This table contains 14 films that contain aluminium and their band gap, work function, mean nearest-neighbour distance and surface energy, each calculated with PBE in VASP 6.6.1.

| crystal | crystal structure | film | band gap (eV) | work function (eV) | mean nearest-neighbour distance (Å) | surface energy (J/m²) |
|---|---|---|---|---|---|---|
| Sc2Al(11-20) | P6_3/mmc | 7.3 Å | 0.0 | 3.804 | 2.9056 | 1.284 |
| Al3Ag(111) | Cu3Au type | 18.8 Å | 0.0 | 4.106 | 2.8735 | 0.591 |
| Al5Ag(100) | C2/m | 7.1 Å | 0.0 | 4.027 | 2.8457 | 0.800 |
| AlAg(11-20) | R-3m | 4.4 Å | 0.0 | 4.456 | 2.8029 | 0.962 |
| TiAl2(001) | I4_1/amd | 12.2 Å | 0.0 | 4.252 | 2.7340 | 1.581 |
| Al6Co(010) | Immm | 9.4 Å | 0.0 | 4.378 | 2.5894 | 1.224 |
| Al2Ru(110) | I4/mmm | 13.4 Å | 0.0 | 4.394 | 2.5698 | 1.732 |
| Al3Pd2(0001) | P-3m1 | 15.7 Å | 0.0 | 4.314 | 2.5604 | 1.446 |
| Al2Pt(110) | antifluorite | 8.4 Å | 0.0 | 4.471 | 2.5203 | 1.304 |
| Al2NiRu(110) | P4/mmm | 8.5 Å | 0.0 | 4.796 | 2.5062 | 1.924 |
| NbAlCo2(110) | P4/mmm | 4.0 Å | 0.0 | 4.158 | 2.4758 | 2.082 |
| Al2CoNi(001) | Cmcm | 8.2 Å | 0.0 | 4.796 | 2.4417 | 1.702 |
| AlNiCu(11-20) | P3m1 | 5.4 Å | 0.0 | 4.241 | 2.4049 | 1.418 |
| Sc5AlN6(100) | C2/m | 4.7 Å | 0.0 | 3.196 | 2.1252 | 2.901 |

Sc5AlN6(100) shows the highest surface energy, 2.901 J/m², while Al3Ag(111) shows the lowest surface energy, 0.591 J/m². As a rule, though with exceptions, the crystals with a larger mean nearest-neighbour distance have a lower surface energy. Al2Ru(110) and AlNiCu(11-20) run against this tendency: Al2Ru(110) has the larger mean nearest-neighbour distance (2.5698 Å against 2.4049 Å), yet its surface energy is higher (1.732 J/m² against 1.418 J/m²). One more deviation occurs between TiAl2(001) and Al2Pt(110). Despite the larger mean nearest-neighbour distance of TiAl2(001) (2.7340 Å, compared with 2.5203 Å for Al2Pt(110)), its surface energy is higher: 1.581 J/m² against 1.304 J/m². The 3 crystals that contain silver have a mean surface energy of 0.784 J/m², the others one of 1.691 J/m².